The degree of spin polarisation near the Fermi level and density of states near the Fermi level of crystals that contain molybdenum

For 6 crystals that contain molybdenum we have calculated the degree of spin polarisation near the Fermi level and density of states near the Fermi level with PBE, using SIESTA 5.4.2, and the results are collected in the following table. One column stands apart: the mean atomic mass is fixed by the formula and is not a result of the calculations.

```
crystal,structure,degree of spin polarisation (%),mean atomic mass (u),DOS within 0.2 eV of the Fermi level (states/eV per atom)
CoIrMo6,Pm-3,11,103,1.204
FeNiPtMo,P4mm,33,101,0.829
MnMo,R-3m,3,75,1.240
Co3Mo,P6_3/mmc,10,68,0.745
CrMoC2,R-3m,29,43,0.480
Ca2TiMoO6,I4/m,14,32,0.389
```

Of all the crystals in the table, MnMo has the highest density of states near the Fermi level, 1.240 states/eV per atom, and Ca2TiMoO6 the lowest, 0.389 states/eV per atom. The density of states near the Fermi level tends to follow the mean atomic mass. Crystals whose mean atomic mass is higher mostly show a higher density of states near the Fermi level, though not in every case. The tendency does not hold for CoIrMo6 and MnMo. Here the crystal with the higher mean atomic mass, CoIrMo6 (103 u against 75 u), has the lower density of states near the Fermi level: 1.204 states/eV per atom against 1.240 states/eV per atom.